Crystals that contain silicon: calculated densities of states near the Fermi level

Using GPAW, I obtained the densities of states near the Fermi level of 16 crystals that contain silicon at the PBE level. These calculated values are listed in the table. For the geometries, I used structures relaxed beforehand with a different method, PBEsol. The mean atomic mass is given for reference and comes from the chemical formula, not from any calculation.

\begin{tabular}{lrr}
\hline
crystal & mean atomic mass (u) & DOS within 0.2 eV of the Fermi level (states/eV per atom) \\
\hline
Ti3PtSi4 (Pm) & 56 & 0.63 \\
TaReSi2Pb2 (C2/m) & 140 & 0.35 \\
YRu3Si2 (P6/mmm) & 75 & 0.92 \\
Ni3RuSi2Ge2 (Pm) & 60 & 0.26 \\
ZrHfTi2Si4 (Pm) & 60 & 0.28 \\
Si4GeC3 (P-4m2) & 28 & 0.18 \\
Ni2Pd2SiGe3 (Pm) & 72 & 0.33 \\
NiPdSi4 (R-3m) & 46 & 0.34 \\
CoReSi2 (P2\_1) & 75 & 0.41 \\
Ni4Si3Ge (R3) & 49 & 0.34 \\
PdSi2 (I4/mcm) & 54 & 0.36 \\
VFeSi2 (P2\_1) & 41 & 0.82 \\
Ta2MoSi6 (C222) & 70 & 0.31 \\
ZrSi (Cmcm) & 60 & 0.27 \\
ZrSi3Ge2C2 (P3m1) & 43 & 0.32 \\
Zr2TiTaSi4 (Pmm2) & 65 & 0.57 \\
\hline
\end{tabular}

Of the crystals in the table, YRu3Si2 has the highest density of states near the Fermi level, 0.92 states/eV per atom, and Si4GeC3 has the lowest, 0.18 states/eV per atom. Across this set, the mean atomic mass does not follow the density of states near the Fermi level in any clear way. Averaged over the 5 crystals that contain germanium, the density of states near the Fermi level is 0.29 states/eV per atom. For the other crystals the mean is 0.48 states/eV per atom.